### Point defects in crystals that contain boron: calculated distance to the site's neighbours and change in volume per atom

We calculated the distance to the site's neighbours and change in volume per atom of 16 point defects in crystals that contain boron with MACE-MPA-0 in MACE 0.3.16. The results are collected in the table below.

| crystal | crystal structure | defect | mean distance to neighbours (Å) | change in volume (%) |
|---|---|---|---|---|
| GePbB2O6 | R-3 | In-doped, cell of 40 atoms | 2.3838 | −3.2 |
| ThWB4 | Cmmm | Mn-doped, cell of 24 atoms | 2.3817 | −2.0 |
| OsB2 | Pmmn | Mn-doped, cell of 24 atoms | 2.1544 | −1.3 |
| GaPbBO4 | Pnma | Ge-doped, cell of 28 atoms | 1.9590 | −1.0 |
| B6As | R-3m | C-doped, cell of 28 atoms | 1.8067 | −0.9 |
| WB2 | P6_3/mmc | 4.17% N | 1.7110 | −0.5 |
| EuB6 | Pm-3m | Na-doped, cell of 28 atoms | 3.0529 | −0.5 |
| BP | I-4m2 | Be-doped, +1.5% biaxial strain in the (001) plane, cell of 32 atoms | 2.0729 | 1.4 |
| KZn2BBr2O3 | R32 | S-doped, cell of 36 atoms | 1.8656 | 1.5 |
| Al2GaBAs4 | Pm | Si-doped, cell of 32 atoms | 2.4455 | 1.8 |
| CrB | Cmcm | W-doped, cell of 24 atoms | 2.2525 | 2.4 |
| Al2BAsP2 | I-4m2 | Si-doped, cell of 30 atoms | 2.3552 | 2.5 |
| GaB2P3 | Cmc2_1 | 12.5% Si | 2.2098 | 4.5 |
| FeBO3 | R-3c | 25% Si | 1.5689 | 5.2 |
| CoNiB2 | Amm2 | 25% Au | 2.3318 | 6.9 |
| Na3BN2 | P2_1/c | Hg-doped, cell of 24 atoms | 2.0367 | 10.9 |

Na-doped EuB6 has the largest distance to the site's neighbours, 3.0529 Å. FeBO3 with 25% Si has the smallest, 1.5689 Å. For these crystals, the distance to the site's neighbours and the change in volume per atom are not related in any obvious way. In-doped GePbB2O6 and Si-doped Al2BAsP2 have nearly the same distance to the site's neighbours (2.3838 Å and 2.3552 Å), but clearly different changes in volume per atom (−3.2 % and 2.5 %).